### Transverse speed of sound, formation energy and longitudinal speed of sound, computed for crystals of space group Imm2

Below you'll find the transverse speed of sound, formation energy and longitudinal speed of sound of 13 crystals of space group Imm2. Everything was calculated in GPAW at the PBE level.

```
crystal     transverse speed of sound (km/s)  formation energy (eV/atom)  longitudinal speed of sound (km/s)
B3P2N                                    7.7                     -0.3483                                12.0
Si2SnC3                                  5.4                      0.1357                                 8.8
TiNbP2                                   4.1                     -1.0259                                 7.2
Al3AsP2                                  4.0                     -0.5824                                 7.0
Al3As2P                                  3.6                     -0.5320                                 6.3
TaNbP2                                   3.6                     -0.9982                                 6.3
Mg6SiGeSn                                3.6                     -0.1935                                 5.8
Si2Sn                                    3.4                      0.1216                                 5.7
Al3SbAs2                                 3.1                     -0.3634                                 5.3
In2BAsP2                                 3.0                     -0.0870                                 5.2
In3AsP2                                  2.5                     -0.2524                                 4.4
AlGa2Sb2As                               2.6                     -0.2264                                 4.4
In3SbAsP                                 2.2                     -0.1808                                 3.9
```

- The range of transverse speed of sound runs from 2.2 km/s for In3SbAsP up to 7.7 km/s for B3P2N.
- Roughly speaking, crystals with a higher transverse speed of sound tend to have a higher longitudinal speed of sound too.
- Take the 7 crystals that contain arsenic: mean transverse speed of sound 3.0 km/s. The others: mean transverse speed of sound 4.6 km/s.